Calculated shear modulus and Debye temperature for crystals of four elements

Here are the shear modulus and Debye temperature for 9 crystals of four elements. All values were calculated with MACE-MPA-0, using MACE.

| crystal | shear modulus (GPa) | elastic Debye temperature (K) |
|---|---|---|
| MgHgTeSe (P3m1) | 14.74 | 171 |
| YCu3Au2O6 (C2/m) | 15.34 | 202 |
| Ta4Fe4BiSb3 (P-43m) | 64.32 | 298 |
| MgSnSeC (Aem2) | 28.46 | 299 |
| Zr2CoAuSn2 (R3m) | 55.20 | 301 |
| CoNi2Cu3Sn2 (Pm) | 44.30 | 307 |
| Ga6As4PN (Pm) | 33.87 | 312 |
| Fe2Co4SiSb (R-3m) | 64.19 | 400 |
| Ba2GeSnO6 (P4/mmm) | 88.79 | 497 |

The lowest Debye temperature belongs to MgHgTeSe, at 171 K. The highest belongs to Ba2GeSnO6, at 497 K. On the whole, the shear modulus tends to be higher where the Debye temperature is higher. This does not hold for Ga6As4PN and Ta4Fe4BiSb3. Although Ga6As4PN has a higher Debye temperature, 312 K against 298 K, its shear modulus of 33.87 GPa is lower than the 64.32 GPa of Ta4Fe4BiSb3. With Debye temperatures of 298 K and 299 K, Ta4Fe4BiSb3 and MgSnSeC hardly differ in this respect. In shear modulus, though, they are clearly apart: 64.32 GPa for Ta4Fe4BiSb3 and 28.46 GPa for MgSnSeC. Calculations of this kind don't show whether all of these crystals can be made, and some of them exist only on paper.